The maximum zone-centre phonon frequency without LO shift, transverse speed of sound and volume per atom of 11 crystals that contain germanium were calculated with PET-MAD-S 1.6, using UPET, and are collected in the table.

```
crystal,structure,"max. phonon at Γ, no LO shift (cm⁻¹)",transverse speed of sound (km/s),volume per atom (Å³)
Ge3Sb4,P6_3/m,219.30,1.37,34.0
NbGe,rock salt,247.28,2.24,18.0
Zr2Ge2PBr,P4mm,269.63,3.15,19.0
RuGe,P2_13,289.07,2.58,14.4
TiWSi2Ge2,F222,372.14,3.75,14.5
WSiGe,Cmcm,373.18,3.71,14.2
W2Si3Ge,Amm2,416.18,3.93,13.8
Si12GeSn,R3m,499.59,4.10,21.3
BaGe6N8,Imm2,900.58,3.71,13.8
HfSi3Ge2N8,Cc,1025.82,4.28,12.0
Si3Ge2SnN8,Pm,1044.33,4.34,11.9
```

The extremes of maximum zone-centre phonon frequency without LO shift are Si3Ge2SnN8 with 1044.33 cm⁻¹ and Ge3Sb4 with 219.30 cm⁻¹. The transverse speed of sound and the maximum zone-centre phonon frequency without LO shift tend to rise together. Compare W2Si3Ge with BaGe6N8: the transverse speed of sound is 3.93 km/s and 3.71 km/s respectively, so W2Si3Ge has the higher transverse speed of sound, yet its maximum zone-centre phonon frequency without LO shift is lower (416.18 cm⁻¹ against 900.58 cm⁻¹).